Crystals of three elements: net spin moments per atom

For 8 crystals of three elements, the net spin moments per atom were calculated with HSE06+D3(BJ)-ATM in the unnamed code, and the results are collected in the table. Before these calculations, the structures were relaxed with a different method, PBE. Unlike the other columns, the mean atomic mass is not calculated but taken from the formula of each crystal.

| crystal | structure | mean atomic mass (u) | net moment per atom (μB) |
|---|---|---|---|
| SmSbTe | P4/nmm | 133.24 | 1.7 |
| NdSbTe | P4/nmm | 131.20 | 1.0 |
| PrSbTe | P4/nmm | 130.09 | 0.6 |
| SrRuO3 | Pnma | 47.34 | 0.4 |
| TiVO4 | C2/c | 27.13 | 0.2 |
| TiVO4 | Imm2 | 27.13 | 0.2 |
| TiVO4 | Pmn2_1 | 27.13 | 0.2 |
| TiVO4 | Cmmm | 27.13 | 0.2 |

A mean net spin moment per atom of 1.1 μB is found for the 3 crystals that contain tellurium, against 0.2 μB for all other entries.